## Crystals that contain vanadium, calculated net spin moments per atom

The table lists the net spin moments per atom of 7 crystals that contain vanadium, calculated with revPBE in SIESTA. The geometries used here had been relaxed with PBE. The mean atomic mass is derived from the formula of each crystal and is not a calculated quantity.

```
crystal,mean atomic mass (u),net moment per atom (μB)
VGeO4 (Cmmm),31,0.17
TiVO4 (C2/c),27,0.17
Nb2VWO8 (C2/m),46,0.19
Ta2VMoO8 (Cm),53,0.25
TaNbV2O8 (Pm),42,0.33
VO2 (C2/m),28,0.33
TiVO3 (R3c),29,0.38
```

Sorting by the net spin moment per atom does not bring the mean atomic mass into any recognizable order. Whether every crystal listed here can be synthesized is not shown by calculations of this kind. Some are known only as hypothetical structures.